Point defects in crystals that contain germanium: maximum gap near the Fermi level and maximum atomic spin moment

Listed below are 10 point defects in crystals that contain germanium with their maximum gap near the Fermi level and maximum atomic spin moment, as obtained from PBEsol calculations in SIESTA. The geometries are those obtained from an earlier relaxation with r2SCAN.

| crystal | crystal structure | defect | max. gap near the Fermi level (eV) | max. spin moment of an atom (μB) |
|---|---|---|---|---|
| CrGeTe3 | – | Te-on-Cr antisite, sheet, cell of 30 atoms | 0.69 | 3.28 |
| ZnGeN2 | Pna2_1 | V-doped, cell of 32 atoms | 2.10 | 0.92 |
| MgGeSnO5 | Amm2 | N-doped, cell of 48 atoms | 1.11 | 0.79 |
| Si2GeN4 | P2_1/m | Ge vacancy, cell of 27 atoms | 2.78 | 0.74 |
| TiGeO4 | Cmmm | 25% N | 0.41 | 0.73 |
| GeO2 | rutile | N-doped, cell of 24 atoms | 0.64 | 0.71 |
| ZrGeO4 | I4_1/a | Ta-doped, cell of 24 atoms | 3.32 | 0.64 |
| InAgGeSe4 | I-4 | In vacancy, cell of 34 atoms | 0.42 | 0.39 |
| Si5GeN8 | I-4 | Bi-doped, cell of 56 atoms | 1.89 | 0.17 |
| ZrHfGe2O8 | I-4 | In-doped, cell of 24 atoms | 3.95 | 0.11 |

Of all entries, In-doped ZrHfGe2O8 has the largest maximum gap near the Fermi level, at 3.95 eV, and TiGeO4 with 25% N the smallest, at 0.41 eV. When the crystals are ordered by maximum gap near the Fermi level, the values of the maximum atomic spin moment show no clear trend.